The table below lists the outward shift of the neighbours and maximum shift of a host atom of 19 point defects in crystals that contain phosphorus, all calculated with GFN1-xTB in tblite 0.8.0.

| crystal | crystal structure | defect | mean outward shift of neighbours (Å) | max. shift of a host atom (Å) |
|---|---|---|---|---|
| AlGaAsP | Pmm2 | Al-on-P antisite, cell of 32 atoms | 0.016 | 0.22 |
| Ga2AsP | R3m | As-on-P antisite, cell of 28 atoms | 0.041 | 0.04 |
| In4AsP3 | Amm2 | P vacancy (site 1 of 2), cell of 31 atoms | −0.358 | 0.74 |
| In7As6P | R3 | P-on-In antisite (site 2 of 3), cell of 28 atoms | −0.201 | 0.54 |
| AlGa4In3P8 | Pm | P vacancy (site 8 of 8), cell of 31 atoms | −0.165 | 0.60 |
| Al7Sb2As2P3 | R3m | As vacancy (site 2 of 2), cell of 55 atoms | −0.588 | 0.68 |
| Ga3As2P | P3m1 | Ga-on-As antisite (site 1 of 2), +0.5% biaxial strain in the (0001) plane, cell of 24 atoms | 0.022 | 0.20 |
| Al2GaIn2P5 | I-4m2 | P vacancy (next to 4 Al), cell of 29 atoms | −0.357 | 0.40 |
| Al5GaAs5P | Pm | Ga-on-Al antisite (site 1 of 5), cell of 24 atoms | 0.061 | 0.07 |
| ScAl2GaP4 | P4/mmm | Ga vacancy, +3% biaxial strain in the (001) plane, cell of 31 atoms | 0.035 | 0.07 |
| BP | zinc blende | B-on-P antisite, cell of 54 atoms | −0.210 | 0.21 |
| In4SbAs2P | R3m | As vacancy (site 2 of 2), cell of 31 atoms | −0.543 | 0.78 |
| GaAlP2 | P3m1 | P-on-Al antisite, cell of 36 atoms | 0.007 | 0.23 |
| Al2Ga4As3P3 | Cm | Ga vacancy (site 1 of 4), cell of 35 atoms | −0.131 | 0.16 |
| Al3AsP2 | P3m1 | Al vacancy (next to 3 As and 1 P), cell of 23 atoms | −0.115 | 0.12 |
| AlGa2As2P | P3m1 | Al vacancy, cell of 23 atoms | −0.058 | 0.07 |
| InP | rock salt | In vacancy, cell of 31 atoms | 0.061 | 0.06 |
| Ga5InAs4P2 | Pm | As vacancy (site 1 of 4), cell of 23 atoms | −0.283 | 0.81 |
| Al2AsP | P-4m2 | P-on-Al antisite, cell of 32 atoms | 0.051 | 0.29 |

The two ends of the range in maximum shift of a host atom are marked by the As vacancy in Ga5InAs4P2, with 0.81 Å, and by the As-on-P antisite in Ga2AsP, with 0.04 Å. In these crystals, a larger maximum shift of a host atom generally goes along with a smaller outward shift of the neighbours. A counterexample is provided by the P-on-Al antisite in Al2AsP, whose maximum shift of a host atom of 0.29 Å is larger than the 0.12 Å of the Al vacancy in Al3AsP2, while its outward shift of the neighbours of 0.051 Å is larger than that of the Al vacancy in Al3AsP2, which is −0.115 Å. For the 7 crystals that contain indium, the maximum shift of a host atom averages 0.56 Å. The remaining entries average 0.20 Å.